Below are 10 crystals of three elements. For each one, CP2K calculations at the PBE level give the minimum optical phonon frequency, formation energy, density and maximum zone-centre phonon frequency without LO shift shown.

```
crystal  structure  min. optical phonon at Γ (cm⁻¹)  formation energy (eV/atom)  density (g/cm³)  max. phonon at Γ, no LO shift (cm⁻¹)
Pb2TeS        R-3m                             30.0                     −0.4622             7.65                                 159.8
Pb2SeS      P4/mmm                            −38.5                     −0.5542             7.50                                  94.8
LiTa2Mo    Heusler                            101.4                      0.2119            11.75                                 453.5
Ta2HgMo    Heusler                            111.2                      0.3250            15.12                                 181.8
TaNbP2        Pmm2                            121.1                     −1.0190             8.72                                 386.2
ZnGeO2        P3m1                             45.9                     −1.0201             4.54                                 493.8
Li6BiSb       R-3m                             55.6                     −0.5999             4.19                                 418.3
GaInN2       P-4m2                             83.2                     −0.1512             6.31                                 587.7
PdWGe        P-62m                            −43.2                      0.1819            12.95                                 290.2
ReMoO6        P4mm                            −29.7                     −1.7869             5.73                                 914.2
```

The formation energy ranges from −1.7869 eV/atom for ReMoO6 up to 0.3250 eV/atom for Ta2HgMo. As the formation energy rises, the density tends to rise too. GaInN2 and TaNbP2 go against the tendency. The formation energy of GaInN2 is higher (−0.1512 eV/atom, compared with −1.0190 eV/atom), and still its density is lower: 6.31 g/cm³ compared with 8.72 g/cm³. Another exception appears for Li6BiSb and ReMoO6. The formation energy of Li6BiSb is higher than that of ReMoO6, at −0.5999 eV/atom versus −1.7869 eV/atom, but Li6BiSb has a lower density: 4.19 g/cm³ compared with 5.73 g/cm³. Look for negative values in the frequency column. The table lists imaginary frequencies as negative numbers, and any such entry means that the structure is unstable in this form.